## Computed density of states near the Fermi level, mean nearest-neighbour distance and band gap for a set of crystals of space group I4/mmm that contain oxygen

Here you find 8 crystals of space group I4/mmm that contain oxygen with their density of states near the Fermi level, mean nearest-neighbour distance and band gap, each calculated with r2SCAN in the unnamed plane-wave code.

| crystal | DOS within 0.2 eV of the Fermi level (states/eV per atom) | mean nearest-neighbour distance (Å) | band gap (eV) |
|---|---|---|---|
| Y2BiO2 | 0.1 | 2.4911 | 0.00 |
| Sr2Fe2Se2OF2 | 0.2 | 2.3830 | 0.00 |
| Sr2Ti2P2OF2 | 0.4 | 2.3434 | 0.00 |
| Ba2MoO4 | 0.4 | 2.2264 | 0.00 |
| Sr2Ti2Bi2OF2 | 0.4 | 2.4423 | 0.00 |
| Ba2IrO4 | 0.5 | 2.2135 | 0.00 |
| Sr2AlO4 | 1.0 | 2.0865 | 0.00 |
| Nd2CuO4 | 1.2 | 2.1647 | 0.00 |

Sort the table by mean nearest-neighbour distance, and the density of states near the Fermi level mostly decreases along it. The tendency breaks for Sr2Ti2Bi2OF2 and Sr2Fe2Se2OF2. With 2.4423 Å against 2.3830 Å, the mean nearest-neighbour distance of Sr2Ti2Bi2OF2 is larger, yet its density of states near the Fermi level (0.4 states/eV per atom) is higher than that of Sr2Fe2Se2OF2 (0.2 states/eV per atom). Of all entries, Y2BiO2 shows the largest mean nearest-neighbour distance (2.4911 Å) and Sr2AlO4 the smallest (2.0865 Å).